For 6 crystals that contain cadmium we compute the formation energy, shear modulus, bulk modulus and elastic constant C11 with PBE+D3 in SIESTA 5.4.2. The table gives the values.

| crystal | structure | formation energy (eV/atom) | shear modulus (GPa) | bulk modulus (GPa) | C11 (GPa) |
|---|---|---|---|---|---|
| Na6CdBr8 | Fm-3m | -1.7687 | 10 | 18 | 38.5 |
| Na6CdI8 | Fm-3m | -1.5088 | 9 | 16 | 33.7 |
| CdSnO3 | R32 | -1.4494 | 50 | 140 | 229.1 |
| Mg2CdHg2S5 | I-4m2 | -0.9061 | 14 | 59 | 85.4 |
| Cd4TeSe3 | P-43m | -0.4822 | 9 | 49 | 55.4 |
| Cd2HgTe3 | P3m1 | -0.2874 | 11 | 37 | 55.7 |

In most cases a higher elastic constant C11 comes with a higher bulk modulus. A case that does not fit is the comparison of Cd2HgTe3 (elastic constant C11 55.7 GPa, bulk modulus 37 GPa) with Cd4TeSe3 (elastic constant C11 55.4 GPa, bulk modulus 49 GPa), where the higher elastic constant C11 is accompanied by a lower bulk modulus.